Crystals of space group R3 that contain oxygen: minimum direct gaps

For 13 crystals of space group R3 that contain oxygen, the minimum direct gaps were calculated with RPBE using SIESTA, and the results are given below. The crystal structures had been relaxed with PBEsol before these calculations. The mean atomic mass is taken from the formula, so it is not an output of the calculations.

\begin{tabular}{lrr}
\hline
crystal & mean atomic mass (u) & minimum direct gap (eV) \\
\hline
In3BiO6 & 64.9 & 2.40 \\
ScGaBi2O6 & 62.9 & 3.22 \\
ScAlBi2O6 & 58.6 & 3.06 \\
HfTiCd2O6 & 54.7 & 2.66 \\
GaIn3O6 & 51.0 & 1.66 \\
Y3Sc2In3O12 & 44.7 & 3.27 \\
Li2BiSbO6 & 44.1 & 1.94 \\
ScGaIn2O6 & 44.0 & 2.74 \\
MgCdGeSnO6 & 42.4 & 1.73 \\
Sc2Ga3In3O12 & 41.8 & 2.71 \\
Li2TaSbO6 & 41.3 & 3.49 \\
Li2NbBiO6 & 41.2 & 1.72 \\
Li2TaNbO6 & 38.4 & 3.51 \\
\hline
\end{tabular}

In this table, the minimum direct gap and the mean atomic mass show no clear relation. Grouping the crystals shows that the 5 which contain scandium reach a mean minimum direct gap of 3.00 eV, against 2.39 eV for the others.

Calculations of this kind cannot tell whether every crystal in this list can actually be made. Some are known only on paper.